### Table of c-axis product of resistivity and mean free path, lattice parameter c and elastic constant C33 for crystals with the hcp structure

Calculated values (r2SCAN, the unnamed code) of the c-axis product of resistivity and mean free path, lattice parameter c and elastic constant C33 for 9 crystals with the hcp structure follow.

```
crystal	c-axis product of resistivity and mean free path (×10⁻¹⁶ Ω m²)	c (Å)	C33 (GPa)
Na	14.26	6.170	16
Sc	5.07	5.192	97
Al	4.56	4.694	142
Ag	8.93	4.798	169
Ti	10.49	4.635	197
Tc	3.86	4.383	566
Ru	3.80	4.265	700
Re	4.58	4.468	701
Os	4.34	4.320	886
```

As a rule, a larger lattice parameter c goes with a larger c-axis product of resistivity and mean free path, though not in every case. Compare Sc with Ti: lattice parameter c 5.192 Å against 4.635 Å, c-axis product of resistivity and mean free path 5.07 ×10⁻¹⁶ Ω m² against 10.49 ×10⁻¹⁶ Ω m². The lattice parameter c of Sc is larger, yet its c-axis product of resistivity and mean free path is smaller.